## Minimum direct gaps for a set of crystals of four elements

Elk 10.4.9 calculations with PBEsol gave the minimum direct gaps of the 13 crystals of four elements in the table. The calculations use structures relaxed previously with PBE. The mean atomic mass is taken from the formula, not computed.

| crystal | structure | mean atomic mass (u) | minimum direct gap (eV) |
|---|---|---|---|
| ScSnSe2I | I-4m2 | 89.7 | 0.7 |
| Pb2BrClF2 | P4mm | 94.6 | 2.9 |
| Li2CdSiTe4 | I-4 | 83.1 | 1.7 |
| CsTlIBr | P4/mmm | 136.0 | 2.7 |
| Ba2TiSnO6 | Fm-3m | 53.7 | 2.6 |
| Ba2NbAlO6 | Fm-3m | 49.1 | 3.0 |
| Sc2BeP2Te | P-6m2 | 48.1 | 1.3 |
| Ca2GaCuSe4 | I-42m | 66.2 | 0.8 |
| CsTlHBr | P4mm | 104.6 | 1.7 |
| Sr2HfTiO6 | P4/mmm | 49.8 | 2.5 |
| CsTlBrF | P4mm | 109.0 | 2.7 |
| KLiPdBr4 | Pmmm | 67.4 | 0.9 |
| ZrSnPb2O6 | P4/mmm | 72.0 | 2.4 |

No pattern connecting mean atomic mass and minimum direct gap emerges from this table. The minimum direct gap is largest for Ba2NbAlO6 (3.0 eV) and smallest for ScSnSe2I (0.7 eV).